Calculated longitudinal speed of sound, formation energy and maximum zone-centre phonon frequency without LO shift for crystals that contain oxygen

The table lists longitudinal speed of sound, formation energy and maximum zone-centre phonon frequency without LO shift for 11 crystals that contain oxygen. All values were calculated with SevenNet-l3i5 in SevenNet 0.13.0.

```
crystal,structure,longitudinal speed of sound (km/s),formation energy (eV/atom),"max. phonon at Γ, no LO shift (cm⁻¹)"
BaSiO3,cubic perovskite,7.29,-2.43,488.29
RbLiTa2O6,P4/mmm,6.79,-2.56,851.29
LuScTa2O8,P2,5.54,-3.24,796.57
LuYTa2O8,C2,5.35,-3.26,793.98
Li4NbZn3O8,R-3m,5.30,-1.80,630.65
Lu2TaNbO8,C2,5.27,-3.20,789.86
Ge2OF5,C2/m,5.07,-2.18,733.38
TaInS2O2,Cmmm,4.91,-1.33,654.94
CsLaSb2O7,P4/mmm,4.61,-1.94,803.76
AlAsO4,P3_221,4.46,-1.98,958.92
Ge2SnO6,C2,3.48,-1.52,838.81
```

Sort the crystals by formation energy. The longitudinal speed of sound then mostly falls along the list. So a higher formation energy tends to go with a lower longitudinal speed of sound. Compare BaSiO3 with LuYTa2O8. BaSiO3 has the higher formation energy: −2.43 eV/atom against −3.26 eV/atom. Its longitudinal speed of sound is higher, though: 7.29 km/s against 5.35 km/s. The highest longitudinal speed of sound in the table belongs to BaSiO3. The lowest belongs to Ge2SnO6. A caveat: calculations of this kind cannot tell us if every crystal here can be made. Some are known only on paper.